Computed density, density of states near the Fermi level and volume per atom for crystals that contain platinum

The table lists the calculated density, density of states near the Fermi level and volume per atom of 15 crystals that contain platinum, obtained with r2SCAN in the unnamed plane-wave code.

| crystal | structure | density (g/cm³) | DOS within 0.2 eV of the Fermi level (states/eV per atom) | volume per atom (Å³) |
|---|---|---|---|---|
| YPt5 | P6/mmm | 16.33 | 0.690 | 18.0 |
| Al3AgPtRh | P4mm | 9.24 | 0.341 | 14.6 |
| CoPtH6 | R-3 | 7.57 | 0.072 | 7.1 |
| Mn5Ni4Pt | P4/mmm | 9.04 | 0.335 | 12.9 |
| ZnPtSn8 | C222 | 8.12 | 0.403 | 24.7 |
| PtRu3 | P-6m2 | 14.81 | 0.781 | 14.0 |
| PtRu9 | P-6m2 | 13.41 | 0.845 | 13.7 |
| PtGe | NiAs type | 12.98 | 0.408 | 17.1 |
| AgPt | I4_1/amd | 15.57 | 0.638 | 16.2 |
| YPt2PbP | P4/nmm | 11.73 | 0.383 | 20.3 |
| Fe2PtSn | F-43m | 11.77 | 0.397 | 15.0 |
| SrGa3Pt | I4mm | 7.98 | 0.383 | 20.5 |
| TiAl2Pt | Heusler | 8.26 | 0.443 | 14.9 |
| TiPtSiGe | Pmn2_1 | 8.90 | 0.364 | 16.0 |
| Pt3Mo | I4/mmm | 18.65 | 0.722 | 15.2 |

In general, the density of states near the Fermi level is higher for crystals whose density is higher. One exception is Al3AgPtRh, whose density (9.24 g/cm³) is higher than that of ZnPtSn8 (8.12 g/cm³) while its density of states near the Fermi level (0.341 states/eV per atom) is lower than that of ZnPtSn8 (0.403 states/eV per atom). Pt3Mo has the highest density in the table (18.65 g/cm³), and CoPtH6 has the lowest density (7.57 g/cm³).